## Minimum direct gaps of crystals of space group R-3m

The values of minimum direct gaps below were calculated, not measured. They cover 15 crystals of space group R-3m and were obtained with PBE0 in the unnamed plane-wave code. Structure relaxation was done separately, with PBE. The mean atomic mass is not a result of the calculations. It follows from the formula.

| crystal | minimum direct gap (eV) | mean atomic mass (u) |
|---|---|---|
| Sc3GaN4 | 3.5 | 32.6 |
| GeC | 3.2 | 42.3 |
| Mg3ZnO4 | 5.6 | 25.3 |
| Sc3InN4 | 3.6 | 38.2 |
| ScGaN2 | 3.2 | 35.7 |
| ScInN2 | 3.1 | 46.9 |
| HfGeN2 | 2.3 | 69.8 |
| ZrGeN2 | 2.5 | 48.0 |
| Pb4SeS3 | 1.5 | 125.5 |
| KYF4 | 10.0 | 34.0 |
| Sc3BN4 | 3.2 | 25.2 |
| InCuO2 | 3.1 | 52.6 |
| Sc3AlN4 | 3.4 | 27.2 |
| GaInN2 | 2.3 | 53.1 |
| ScAlN2 | 3.4 | 25.0 |

- Where the minimum direct gap is larger, the mean atomic mass is usually lower.
- Sc3InN4 and Sc3BN4 go against the tendency. The minimum direct gap is larger for Sc3InN4, at 3.6 eV against 3.2 eV. Its mean atomic mass is still higher, at 38.2 u against 25.2 u.
- Of all entries, KYF4 has the largest minimum direct gap (10.0 eV). Pb4SeS3 has the smallest (1.5 eV).
- The minimum direct gap decreases steadily along ScAlN2 3.4 eV, ScGaN2 3.2 eV, ScInN2 3.1 eV. Only one element changes, going down its group.